### Calculated birefringence and lattice parameter a of crystals of space group R3 that contain oxygen

For 7 crystals of space group R3 that contain oxygen, the table gives birefringence and lattice parameter a. The values come from r2SCAN+D3(BJ)-ATM calculations that I run in the unnamed plane-wave code.

```
crystal	birefringence, extraordinary less ordinary index	a (Å)
Zn2SiSnO6	-0.0333	5.052
YAl3O6	-0.0398	5.012
LiTa2AgO6	-0.0204	5.356
Y3AlO6	-0.0536	5.532
HfZn2SnO6	-0.1066	5.303
HfZn2SiO6	-0.0320	5.048
SrCaTi2O6	-0.2161	5.321
```

Between the birefringence and the lattice parameter a, this table shows no clear relation. Of the crystals in the table, 3 contain zinc. Their mean lattice parameter a is 5.134 Å, against 5.305 Å for the others. YAl3O6 has the smallest lattice parameter a, 5.012 Å, and Y3AlO6 the largest, 5.532 Å.

This kind of calculation leaves open whether each of these crystals can be made, and a few of them exist only on paper.